Computed band gap and isotopically pure lattice thermal conductivity at 300 K for a set of crystals of three elements

For 16 crystals of three elements, the band gap and isotopically pure lattice thermal conductivity at 300 K were calculated with r2SCAN in VASP. The values are given below.

| crystal | band gap (eV) | lattice thermal conductivity at 300 K, single isotopes (W/(m K)) |
|---|---|---|
| Ga2BiAs (P-4m2) | 0.0 | 13.7 |
| LiCdSb (P6_3mc) | 0.5 | 2.0 |
| NbRhSi (half-Heusler) | 0.7 | 43.7 |
| CsZnAs (P-6m2) | 0.7 | 3.1 |
| NbRhGe (half-Heusler) | 0.9 | 37.8 |
| Cd3TeS2 (I-4m2) | 1.0 | 5.0 |
| ScIn2N3 (Immm) | 1.3 | 13.3 |
| Al5GaSb6 (P-4m2) | 1.3 | 42.4 |
| GaAlAs2 (I-42d) | 1.8 | 40.2 |
| Li2HfN2 (P-3m1) | 2.3 | 15.1 |
| Li2SnN2 (P-3m1) | 2.6 | 12.5 |
| ZrGeO4 (I4_1/a) | 4.5 | 13.1 |
| Si3GeO8 (C2/m) | 4.8 | 48.1 |
| HfGeO4 (I4_1/a) | 4.9 | 12.3 |
| ZrHf3O8 (I-42m) | 5.0 | 3.4 |
| Na2BrCl (P4/nmm) | 5.3 | 2.1 |

The isotopically pure lattice thermal conductivity at 300 K of Si3GeO8, 48.1 W/(m K), is the highest isotopically pure lattice thermal conductivity at 300 K in the table. At the other end stands LiCdSb with 2.0 W/(m K). In this set, the isotopically pure lattice thermal conductivity at 300 K and the band gap appear unrelated. Averaged over the 3 crystals that contain gallium, the isotopically pure lattice thermal conductivity at 300 K is 32.1 W/(m K). Over the remaining crystals it is 16.3 W/(m K).